A table of longitudinal speed of sound, volume per atom and Poisson's ratio for crystals that contain niobium

The values in the table below are the longitudinal speed of sound, volume per atom and Poisson's ratio of 14 crystals that contain niobium, calculated with PET-OMAD-S using UPET.

```
crystal             longitudinal speed of sound (km/s)  volume per atom (Å³)  Poisson's ratio
TiNbC2 (P2/m)                                     8.36                10.465            0.247
Ta2NbW2C5 (C2/m)                                  5.99                10.696            0.315
TaNb5C2N4 (C2/m)                                  7.16                10.717            0.295
Ta2NbC3 (C2/m)                                    6.34                10.974            0.284
HfNb2CN2 (P3m1)                                   6.69                11.010            0.272
Nb3CN (R3m)                                       6.39                12.472            0.352
TiNbCu6 (Pmm2)                                    5.27                12.694            0.327
TiNbAl2W2C2 (P3m1)                                5.97                13.413            0.235
NbAlCu2 (Heusler)                                 4.99                13.778            0.408
TaNbP2 (Imm2)                                     6.04                15.511            0.261
NbMo (Imm2)                                       5.44                16.328            0.359
TaNbSi (P3m1)                                     4.97                17.264            0.353
TaNbAs2 (Cm)                                      4.82                17.455            0.333
NbAg3Te3S (R3m)                                   2.68                29.853            0.287
```

No crystal in the table has a volume per atom above that of NbAg3Te3S, which is 29.853 Å³, or below that of TiNbC2, which is 10.465 Å³. The volume per atom tends to move opposite to the longitudinal speed of sound, in the sense that crystals whose longitudinal speed of sound is higher mostly have a smaller volume per atom. Not every pair fits, though. HfNb2CN2 has a longitudinal speed of sound of 6.69 km/s and Ta2NbW2C5 one of 5.99 km/s, so HfNb2CN2 is the one with the higher longitudinal speed of sound, and still its volume per atom of 11.010 Å³ is larger than the 10.696 Å³ of Ta2NbW2C5. If you separate out the 7 crystals that contain carbon, their mean volume per atom is 11.392 Å³, against 17.555 Å³ for the remaining ones.